# Calculated density and band gap of crystals that contain indium

For 14 crystals that contain indium we calculated the density and band gap with r2SCAN, running the unnamed code, and the results are summarised below.

```
crystal,density (g/cm³),band gap (eV)
Al3InN4 (Cm),4.50,2.75
Al2In2SbAs5 (R3m),4.75,0.00
In2CuAsS2 (I-4m2),5.08,0.00
GaIn3As2P2 (Pm),5.08,0.45
AlGa3In2Sb6 (P31m),5.34,0.00
InSbTe4 (Cmmm),5.77,0.00
YInCdO4 (R3m),5.96,1.45
In5Bi2AsP2 (Cm),6.08,0.00
AlIn4BN6 (P3m1),6.11,0.38
Sc2GaInN4 (P2_1/m),6.11,1.80
InAuS2 (I-42d),6.46,0.00
ZnIn2O4 (spinel),6.71,1.92
InSn (Cmme),7.18,0.00
In4Co7Au (P2/m),10.29,0.00
```

In4Co7Au has the highest density in the table (10.29 g/cm³), and Al3InN4 the lowest density (4.50 g/cm³). Knowing the band gap of a crystal here says little about its density. The 4 crystals that contain aluminium have a mean density of 5.17 g/cm³, against 6.47 g/cm³ for the rest.